LDA calculations in GPAW 26.7.0 supply the band gaps for the 11 crystals that contain bromine of this table. The crystal structures were relaxed with r2SCAN beforehand. Unlike the other columns, the mean atomic mass follows directly from the formula. Band gaps calculated with LDA are usually smaller than measured ones.

```
crystal            structure  mean atomic mass (u)  band gap (eV)
NaBr               rock salt                  51.4            3.9
NaYBr2Cl2                R3m                  57.1            3.6
KSn2Br5               I4/mcm                  84.5            2.2
CsPbBr3     cubic perovskite                 116.0            1.5
In2BrCl                 Amm2                  86.2            1.0
InSb2BrO4             P4/mmm                  62.8            0.9
CsGeBr3     cubic perovskite                  89.1            0.5
ScP2S4Br              P4/mmm                  39.4            0.0
InP2BrO4              P4/mmm                  40.1            0.0
NbBrN                 Pmn2_1                  62.3            0.0
Cs2CuPbBr6             Fm-3m                 101.6            0.0
```

In this table, the band gap and the mean atomic mass show no clear relation.